Computed elastic constant C33 and minimum optical phonon frequency of selected crystals of space group P-3m1 that contain oxygen

The 10 crystals of space group P-3m1 that contain oxygen in the following table were each treated with MACE-MPA-0 in MACE, and the table shows the calculated elastic constant C33 and minimum optical phonon frequency.

```
crystal     C33 (GPa)  min. optical phonon at Γ (cm⁻¹)
Sc2O3           197.1                            178.1
LaAl2BiO6       279.6                             66.8
Sc3GaCu4O8      336.4                             30.1
Cs2SiPbO4       116.5                           -363.6
LaIn2BiO6       164.8                             41.0
LaGa2BiO6       227.7                             61.7
LuScTi2O6       238.2                             69.5
HfCu2GeO4       298.9                            -44.3
Sr3HfTi2O9      281.7                            -45.7
YAl2InO6        276.6                            100.0
```

In this table there is no clear relation between the elastic constant C33 and the minimum optical phonon frequency. The minimum optical phonon frequency ranges from -363.6 cm⁻¹ for Cs2SiPbO4 to 178.1 cm⁻¹ for Sc2O3. The minimum optical phonon frequency decreases steadily along the series LaAl2BiO6 66.8 cm⁻¹, LaGa2BiO6 61.7 cm⁻¹, LaIn2BiO6 41.0 cm⁻¹, in which a single element is replaced by the next one down its group.

Any negative entries in the phonon table should be read as imaginary frequencies. Where one appears, the structure is not stable in the form given.